Listed below are 13 films that contain aluminium together with their density of states near the Fermi level, mean nearest-neighbour distance and work function, as calculated in the unnamed code at the PBEsol level.

```
crystal           crystal structure                     film  DOS within 0.2 eV of the Fermi level (states/eV per atom)  mean nearest-neighbour distance (Å)  work function (eV)
AlPd8(001)                        –   8 Å, Al at the surface                                                        1.2                               2.6332               5.083
ZnAl3C3(11-20)                  R3m                    6.8 Å                                                        0.5                               1.9468               4.916
Al2CuRu(110)                 P4/mmm                    6.4 Å                                                        0.4                               2.5478               4.815
Al5Ni2Cu3(010)                   Cm                    4.0 Å                                                        0.5                               2.4129               4.612
Al2In7Ru3(100)                    –  10 Å, Al at the surface                                                        0.5                               2.5894               4.339
MnAlInCo(110)                     –   8 Å, In at the surface                                                        0.8                               2.4669               4.338
Ti2Al3B10(10-11)                  –  10 Å, Ti at the surface                                                        0.4                               1.8988               4.314
Al3Cu4(11-20)                  R-3m                    5.4 Å                                                        0.4                               2.4731               4.298
Al4CuW(110)                    Cmme                    9.0 Å                                                        0.5                               2.5112               4.292
Ti20Al9Si6(0001)                  –  11 Å, Si at the surface                                                        1.0                               2.6402               4.231
Al2Cu2Sn(010)                     –   9 Å, Sn at the surface                                                        0.4                               2.5509               4.226
Nb2AlN3(100)                   C2/m                    4.7 Å                                                        0.5                               2.0883               4.206
Th2Al(101)                   I4/mcm                    9.0 Å                                                        1.2                               3.0283               3.351
```

Sorting the crystals by mean nearest-neighbour distance does not bring any clear order to the work function.